For 16 films with (001) faces, we calculated the work function and mean nearest-neighbour distance using LDA as implemented in CP2K, and the results are collected here.

\begin{tabular}{lrrrr}
\hline
crystal & crystal structure & film & work function (eV) & mean nearest-neighbour distance (Å) \\
\hline
In3Sn2(001) & – & 11 Å, Sn at the surface & 4.459 & 3.240 \\
CaBi2(001) & – & 9 Å, Ca at the surface & 3.866 & 3.085 \\
Mg2PbSe3(001) & – & 9 Å, Mg at the surface & 5.079 & 2.817 \\
Al(001) & fcc & 6.1 Å & 4.426 & 2.806 \\
InAs(001) & – & 14 Å, As at the surface & 4.699 & 2.741 \\
GeSb(001) & rock salt & 11.4 Å & 4.840 & 2.719 \\
Al3Ag2(001) & – & 10 Å, Ag at the surface & 4.649 & 2.719 \\
TiAl2(001) & I4\_1/amd & 6.0 Å & 4.421 & 2.685 \\
In3Cu2(001) & – & 11 Å, Cu at the surface & 4.438 & 2.665 \\
In2Ni3Bi2(001) & C2/m & 15.4 Å & 4.456 & 2.568 \\
Ni3Sn2Bi2(001) & C2/m & 15.6 Å & 4.427 & 2.558 \\
Al2GaAs3(001) & Immm & 11.2 Å & 4.677 & 2.513 \\
Cu(001) & fcc & 3.6 Å & 5.115 & 2.442 \\
Al3Ni2(001) & – & 10 Å, Ni at the surface & 4.630 & 2.428 \\
CuSe2(001) & Pa-3 & 9.1 Å & 5.187 & 2.398 \\
ZrN(001) & rock salt & 9.1 Å & 2.506 & 2.189 \\
\hline
\end{tabular}

No clear trend links the work function to the mean nearest-neighbour distance within this table. With almost equal work functions of 4.459 eV and 4.427 eV, In3Sn2(001) and Ni3Sn2Bi2(001) still differ clearly in mean nearest-neighbour distance: 3.240 Å against 2.558 Å. In this set, the work function spans 2.506 eV (ZrN(001)) to 5.187 eV (CuSe2(001)).